Here are calculated values for 16 crystals of space group Cmmm that contain silicon, covering minimum optical phonon frequency, Poisson's ratio, bulk modulus and transverse speed of sound, obtained with PET-OMat-S using UPET 0.3.1.

| crystal | min. optical phonon at Γ (cm⁻¹) | Poisson's ratio | bulk modulus (GPa) | transverse speed of sound (km/s) |
|---|---|---|---|---|
| SiTeO4 | -100.1 | 0.290 | 181 | 4.0 |
| CrWSi4 | 188.0 | 0.189 | 207 | 4.7 |
| VW2MoSi8 | 106.3 | 0.195 | 200 | 4.5 |
| Co2NiRuSi8 | 58.8 | 0.374 | 160 | 2.9 |
| NbSi3C4 | -104.8 | 0.275 | 222 | 4.9 |
| Li2CdCo6Si3 | 117.2 | 0.245 | 125 | 3.4 |
| WMoSi4 | 182.2 | 0.195 | 209 | 4.5 |
| CdCo6Hg2Si3 | 77.5 | 0.307 | 154 | 2.6 |
| HfTaCo4Si4 | 53.4 | 0.292 | 194 | 3.2 |
| RuSiS4 | 111.4 | 0.292 | 104 | 3.5 |
| YFe2ReSi2 | 120.1 | 0.266 | 150 | 3.2 |
| HfVCo4Si4 | 87.3 | 0.299 | 183 | 3.4 |
| NbWSi4 | 163.4 | 0.208 | 190 | 4.3 |
| VWSi2Ge2 | 127.4 | 0.201 | 170 | 3.9 |
| YOs2ReSi2 | -45.2 | 0.357 | 214 | 2.4 |
| HfNbCo4Si4 | 91.5 | 0.282 | 192 | 3.5 |

CrWSi4 has the highest minimum optical phonon frequency in the table at 188.0 cm⁻¹, while NbSi3C4 has the lowest at -104.8 cm⁻¹. There is a general tendency for the Poisson's ratio to be lower where the minimum optical phonon frequency is higher, with some exceptions. One pair that goes against the trend is CdCo6Hg2Si3 and NbSi3C4. The minimum optical phonon frequency is 77.5 cm⁻¹ for CdCo6Hg2Si3 and -104.8 cm⁻¹ for NbSi3C4, while the Poisson's ratio is 0.307 and 0.275, so the Poisson's ratio of CdCo6Hg2Si3 is higher despite its higher minimum optical phonon frequency. Taking only the 5 crystals that contain tungsten, the average minimum optical phonon frequency is 153.5 cm⁻¹, compared with 42.5 cm⁻¹ for those that do not.

Keep in mind that a negative value in this phonon table is really an imaginary frequency. An imaginary frequency indicates that the structure is unstable in this form. Calculations like these do not tell us whether all of these crystals can actually be made, and some of them exist only on paper.